# Crystals with the zinc-blende structure compared by lattice parameter a, formation energy, density and band gap

Using VASP and HSE06, I worked out the lattice parameter a, formation energy, density and band gap of 8 crystals with the zinc-blende structure. The results are gathered in the table.

\begin{tabular}{lrrrr}
\hline
crystal & a (Å) & formation energy (eV/atom) & density (g/cm³) & band gap (eV) \\
\hline
TaC & 4.80 & -0.174 & 11.59 & 0.0 \\
InN & 4.99 & 0.041 & 6.91 & 0.5 \\
ZnS & 5.42 & -0.943 & 4.07 & 3.3 \\
ZrS & 5.71 & -1.023 & 4.40 & 0.0 \\
TaGe & 5.81 & 1.071 & 8.57 & 0.0 \\
PdTe & 5.97 & -0.217 & 7.32 & 0.0 \\
TaSn & 6.28 & 1.673 & 8.05 & 0.0 \\
InSb & 6.54 & -0.230 & 5.61 & 0.3 \\
\hline
\end{tabular}

The highest density in the table belongs to TaC, at 11.59 g/cm³, and the lowest to ZnS, at 4.07 g/cm³. Crystals with a higher density mostly turn out to have a higher formation energy as well.

The tendency does not hold for TaC compared with TaSn. Although the density of TaC is higher (11.59 g/cm³ against 8.05 g/cm³), its formation energy, -0.174 eV/atom, is lower than the 1.673 eV/atom of TaSn. The 3 crystals that contain tantalum have a mean density of 9.40 g/cm³, the others one of 5.66 g/cm³.